For 12 point defects in crystals that contain sulfur, the maximum atomic spin moment and gap between filled and empty levels were calculated with HSE06 using VASP 6.6.1, and the results are collected below. The structures had been relaxed with r2SCAN before these calculations.

| crystal | crystal structure | defect | max. spin moment of an atom (μB) | gap between filled and empty levels (eV) |
|---|---|---|---|---|
| MgZn4S5 | R3m | 6.67% P | 0.326 | 1.07 |
| HgS | P3_221 | As-doped, cell of 24 atoms | 0.353 | 1.14 |
| MnSbS2Br | C2/m | 16.7% Cr | 4.536 | 1.35 |
| HfSn3S8 | R-3m | Sb-doped, cell of 48 atoms | 0.245 | 0.64 |
| PtS | P4_2/mmc | Ag-doped, cell of 32 atoms | 0.240 | 0.32 |
| SnS | Pnma | Ni-doped, cell of 32 atoms | 1.482 | 1.19 |
| SnS2 | Fd-3m | 6.25% Fe | 2.538 | 1.83 |
| BiSbS3 | – | Sb-on-S antisite (next to 1 Bi and 2 Sb), sheet, cell of 20 atoms | 0.179 | 0.22 |
| Al2CdSO3 | R-3m | Ag-doped, cell of 28 atoms | 0.281 | 0.63 |
| CsLaS2 | R-3m | P-doped, cell of 28 atoms | 0.318 | 1.17 |
| CdHgS2 | R3m | As-doped, cell of 28 atoms | 0.174 | 0.24 |
| Li2In2SeS3 | C2 | 16.7% P | 0.362 | 1.15 |

Of all entries, MnSbS2Br with 16.7% Cr has the largest maximum atomic spin moment, at 4.536 μB, and As-doped CdHgS2 the smallest maximum atomic spin moment, at 0.174 μB. The gap between filled and empty levels is usually larger where the maximum atomic spin moment is larger. As-doped HgS runs against this trend: its maximum atomic spin moment is larger than that of P-doped CsLaS2 (0.353 μB against 0.318 μB), yet its gap between filled and empty levels is smaller (1.14 eV against 1.17 eV).